Table entries give the shear modulus and bulk modulus for 9 crystals of space group Pm-3m that contain carbon. These values come from LDA calculations carried out in GPAW 26.7.0. The mean atomic mass is determined by the formula and does not depend on the calculations.

| crystal | shear modulus (GPa) | mean atomic mass (u) | bulk modulus (GPa) |
|---|---|---|---|
| ScHg3C | 13 | 132 | 82.3 |
| Sc3InC | 92 | 52 | 113.6 |
| YAg3C | 28 | 85 | 131.7 |
| ScAg3C | 39 | 76 | 139.2 |
| HfAg3C | 26 | 103 | 161.4 |
| Ti3InC | 102 | 54 | 171.8 |
| Ta3InC | 21 | 134 | 224.0 |
| Hf3NbC4 | 212 | 85 | 285.4 |
| HfNb3C4 | 222 | 63 | 318.3 |

The shear modulus ranges from 13 GPa for ScHg3C to 222 GPa for HfNb3C4. The mean atomic mass and the shear modulus tend to move in opposite directions. Hf3NbC4 and Sc3InC run against this tendency. Hf3NbC4 has the higher mean atomic mass (85 u against 52 u), yet its shear modulus is higher (212 GPa against 92 GPa). Among the 3 entries that contain hafnium, the mean shear modulus is 153 GPa. Among the other entries, it is 49 GPa.